### Results for crystals that contain silicon: calculated Poisson's ratio, estimated Vickers hardness and formation energy

This table reports calculated Poisson's ratio, estimated Vickers hardness and formation energy for 15 crystals that contain silicon. All values come from PBE calculations performed in GPAW 26.7.0.

| crystal | structure | Poisson's ratio | estimated Vickers hardness (GPa) | formation energy (eV/atom) |
|---|---|---|---|---|
| SiC | P6_3mc | 0.166 | 27.79 | -0.25 |
| Si11Ge | Cm | 0.214 | 9.21 | 0.01 |
| Si5Ge3 | P-43m | 0.207 | 8.60 | 0.03 |
| Si2Ge | I4_1/amd | 0.208 | 8.71 | 0.03 |
| Si3Ge5 | P-43m | 0.202 | 7.99 | 0.03 |
| SiGe | P3m1 | 0.206 | 8.28 | 0.03 |
| SiGe3Sn2 | Cm | 0.230 | 5.29 | 0.06 |
| Si5Sn | I-4m2 | 0.227 | 7.64 | 0.10 |
| Si4GeSn | I-4m2 | 0.218 | 7.50 | 0.10 |
| Si5Sn | P3m1 | 0.221 | 7.72 | 0.11 |
| Si2SnC3 | Imm2 | 0.190 | 21.39 | 0.14 |
| Si2Ge5C | P-42m | 0.224 | 8.37 | 0.31 |
| SiGe2C3 | Cm | 0.189 | 20.45 | 0.44 |
| SiGe5C2 | P-42m | 0.220 | 10.11 | 0.52 |
| SiGeC6 | P-4m2 | 0.153 | 36.23 | 0.64 |

- With a Poisson's ratio of 0.230, SiGe3Sn2 stands at the top of the set. SiGeC6 stands at the bottom, with 0.153.
- The data suggest an inverse tendency: where the Poisson's ratio is higher, the estimated Vickers hardness is usually lower.
- SiGe5C2 and Si3Ge5 go against this tendency. SiGe5C2 has the higher Poisson's ratio of the two (0.220 against 0.202). Yet its estimated Vickers hardness is higher: 10.11 GPa against 7.99 GPa.